# Maximum atomic spin moment and formation energy of crystals that contain chromium, calculated values

The following table gives the maximum atomic spin moment and formation energy for 18 crystals that contain chromium. These values come from PBE+U calculations carried out in VASP.

```
crystal,structure,max. spin moment of an atom (μB),formation energy (eV/atom)
EuCrPb3,Pbcm,6.78,0.08
MnCrAgO4,Cmcm,4.57,-1.53
SrCr2Co2O8,R-3,3.10,-1.87
Cr2ReO6,P4_2/mnm,3.00,-2.21
BaNaCrO3,Cmce,2.97,-2.22
Cr4CdNiO8,Imm2,2.94,-2.08
Cr3AgO6,C2/m,2.93,-1.80
Cr3GaCu2O8,R-3m,2.93,-1.90
CrCoF5,Cmcm,2.92,-2.69
SrCr2O5,C2/m,2.91,-2.36
Cr2TlPbF9,C2/c,2.91,-2.81
CrNiAgF6,C2/c,2.90,-2.36
La2VCrO6,P2_1/c,2.87,-3.24
Ca5Cr5O14,P-3m1,2.83,-2.61
Ba2TiCrO6,P3m1,2.61,-3.05
SrCr2P2O10,Fddd,2.59,-2.61
Rb2CrW5O18,Cmmm,2.11,-2.22
Li6V2CrF18,C2/m,2.00,-3.07
```

Values of the maximum atomic spin moment lie between 2.00 μB, for Li6V2CrF18, and 6.78 μB, for EuCrPb3. Crystals with a larger maximum atomic spin moment tend to have a higher formation energy as well. The trend does not hold for Cr2TlPbF9 and Rb2CrW5O18. Although the maximum atomic spin moment of Cr2TlPbF9 is larger (2.91 μB compared with 2.11 μB), its formation energy is lower, at -2.81 eV/atom against -2.22 eV/atom.